## Films that contain copper and their surface energy and density of states near the Fermi level

Below you'll find 12 films that contain copper with their surface energy and density of states near the Fermi level. These are calculated values. The method was PBEsol, run in the unnamed plane-wave code.

| crystal | crystal structure | film | surface energy (J/m²) | DOS within 0.2 eV of the Fermi level (states/eV per atom) |
|---|---|---|---|---|
| Ca2CuO3(100) | Immm | 8.1 Å | 1.6 | 0.24 |
| AlCuAg(100) | Imm2 | 9.1 Å | 1.5 | 0.41 |
| CuSn4(110) | Ccce | 5.6 Å | 0.5 | 0.42 |
| AlNiCu(110) | I4mm | 6.2 Å | 1.6 | 0.43 |
| CuAuPdSn2(11-20) | P3m1 | 6.7 Å | 0.8 | 0.45 |
| CuSn(10-10) | NiAs type | 14.3 Å | 1.0 | 0.46 |
| AlCu3Pt4(100) | I4/mmm | 5.9 Å | 2.1 | 0.50 |
| Ni2Cu5(100) | C2/m | 12.3 Å | 2.1 | 0.62 |
| Al5NiCu2Ag2(010) | Cm | 4.1 Å | 1.4 | 0.63 |
| CoCu3(11-20) | R-3m | 3.7 Å | 2.1 | 0.63 |
| SrCu2N2(110) | P2/m | 7.5 Å | 0.3 | 0.67 |
| Hf2Cu(001) | I4/mmm | 22.0 Å | 2.8 | 1.11 |

There is no clear link between surface energy and density of states near the Fermi level among these crystals. Hf2Cu(001) has the highest density of states near the Fermi level in the table, at 1.11 states/eV per atom. Ca2CuO3(100) has the lowest, at 0.24 states/eV per atom.